Calculated formation energy, density and mean nearest-neighbour distance are given for 9 crystals of four elements. The calculations were done with r2SCAN in VASP. The column of mean atomic mass comes from the formula, not from the calculations.

| crystal | structure | formation energy (eV/atom) | density (g/cm³) | mean nearest-neighbour distance (Å) | mean atomic mass (u) |
|---|---|---|---|---|---|
| Ba3ZrTi2S9 | P4mm | -1.97 | 4.17 | 2.5886 | 59.17 |
| NbMo2CN2 | I4mm | -0.44 | 8.31 | 2.0885 | 54.14 |
| TiVW2O8 | Cmm2 | -2.51 | 7.71 | 1.9257 | 49.54 |
| ZrTa5NiGe2 | Amm2 | -0.33 | 13.06 | 2.6224 | 133.33 |
| ZrHfTi2S8 | C222 | -1.50 | 3.90 | 2.4395 | 51.83 |
| BaGaGeF | P4/nmm | -1.86 | 5.61 | 2.6335 | 74.67 |
| Al2Ga3BN6 | P3m1 | -0.93 | 4.85 | 1.8249 | 29.83 |
| YSc2AlN4 | Cmme | -1.76 | 4.66 | 2.2008 | 32.73 |
| LuSc2InN4 | P2/m | -1.59 | 7.37 | 2.2796 | 54.47 |

Crystals with a higher mean atomic mass mostly have a larger mean nearest-neighbour distance as well. This is a tendency, not a strict rule. NbMo2CN2 is an exception. Its mean atomic mass is higher than that of ZrHfTi2S8 (54.14 u against 51.83 u). Yet its mean nearest-neighbour distance, 2.0885 Å, is smaller than that of ZrHfTi2S8, 2.4395 Å. At the top of the range in mean nearest-neighbour distance stands BaGaGeF, with 2.6335 Å. At the bottom stands Al2Ga3BN6, with 1.8249 Å.